This table covers 14 films with (100) faces that contain germanium. Its columns give the surface energy and mean nearest-neighbour distance. The numbers come from PET-OMat-S calculations run in UPET.

| crystal | crystal structure | film | surface energy (J/m²) | mean nearest-neighbour distance (Å) |
|---|---|---|---|---|
| MgGeN2(100) | Pna2_1 | 5.5 Å | 1.5 | 1.8370 |
| WSiGe(100) | Cmcm | 6.9 Å | 1.7 | 2.5833 |
| HfNiGe2(100) | Pmn2_1 | 3.9 Å | 1.1 | 2.4790 |
| Cu2GeSe3(100) | Imm2 | 6.1 Å | 0.3 | 2.3833 |
| Pd2SiGe(100) | Pmma | 9.8 Å | 0.5 | 2.5005 |
| Ti2Si3Ge(100) | C2 | 4.2 Å | 1.4 | 2.5385 |
| NaCdAu2Ge2(100) | Imm2 | 8.6 Å | 0.5 | 2.7130 |
| NiRuSiGe(100) | P2_1 | 13.9 Å | 1.7 | 2.3705 |
| PdPtSiGe(100) | Pmn2_1 | 5.4 Å | 1.1 | 2.4367 |
| AuRuGe2(100) | Pmn2_1 | 3.7 Å | 0.8 | 2.5208 |
| Zn3Ge(100) | I4/mmm | 6.0 Å | 0.6 | 2.7931 |
| PdGe(100) | Pnma | 8.6 Å | 1.2 | 2.5174 |
| MgNi2AgGe2(100) | Pmn2_1 | 4.0 Å | 0.9 | 2.4339 |
| Si3GeC2(100) | C2 | 15.2 Å | 1.0 | 1.9779 |

Sorting the crystals by surface energy does not sort them by mean nearest-neighbour distance. No clear link between the two appears here.